### Films with (110) faces that contain nitrogen: work function and mean nearest-neighbour distance

For 18 films with (110) faces that contain nitrogen, the work function and mean nearest-neighbour distance were calculated with PBE, using Quantum ESPRESSO 7.5, and the results are collected in the table.

```
crystal	crystal structure	film	work function (eV)	mean nearest-neighbour distance (Å)
In2BiN(110)	–	10 Å, N at the surface	3.9	2.30
Zr2CN(110)	P4/mmm	11.6 Å	2.9	2.24
ZrN(110)	rock salt	11.4 Å	2.8	2.22
Zr2InTlC2N2(110)	–	9 Å, Tl at the surface	3.2	2.19
ScN(110)	rock salt	11.2 Å	3.2	2.17
HfNbCN(110)	P4/mmm	9.0 Å	3.0	2.16
Zr2AlInC2N2(110)	–	9 Å, Al at the surface	4.0	2.15
Zr2HfTi2N5(110)	I4/mmm	8.9 Å	2.3	2.13
Ti3Ta2N5(110)	–	8 Å, Ta at the surface	4.1	2.11
Zr2Ti3N5(110)	–	8 Å, Zr at the surface	3.3	2.10
TiNbCN(110)	P4/mmm	8.8 Å	3.3	2.09
HfTi3N4(110)	P4/mmm	10.9 Å	2.6	2.09
HfTi2N3(110)	I4/mmm	8.7 Å	2.5	2.08
Ti4CN3(110)	P4/mmm	6.4 Å	3.1	2.07
Ti2CrN3(110)	I4/mmm	6.3 Å	3.2	2.03
TiN(110)	rock salt	7.5 Å	3.1	2.03
NbMnN(110)	I4_1md	4.5 Å	3.5	1.89
VMnN(110)	I4_1md	7.0 Å	3.9	1.87
```

The mean nearest-neighbour distance and the work function show no clear relation in this table. HfNbCN(110) and Zr2AlInC2N2(110) sit almost level in mean nearest-neighbour distance (2.16 Å and 2.15 Å), while their work function values, 3.0 eV and 4.0 eV, are well apart.